## Calculated volume per atom and band gap of crystals with the wurtzite structure

This section collects volume per atom and band gap for 7 crystals with the wurtzite structure. All values are my own PBE+D3(BJ) results from the unnamed code.

```
crystal,volume per atom (Å³),band gap (eV)
MgSe,25.86,2.73
CoO,11.20,0.07
AlN,10.42,4.15
ZnO,12.06,0.77
SiC,10.28,2.27
TaN,12.87,0.00
MgTe,32.96,2.58
```

For these crystals, volume per atom and band gap appear unrelated. I find the largest value of band gap for AlN, 4.15 eV, and the smallest for TaN, 0.00 eV.

The band gaps here come from PBE+D3(BJ), which usually gives values below the measured ones.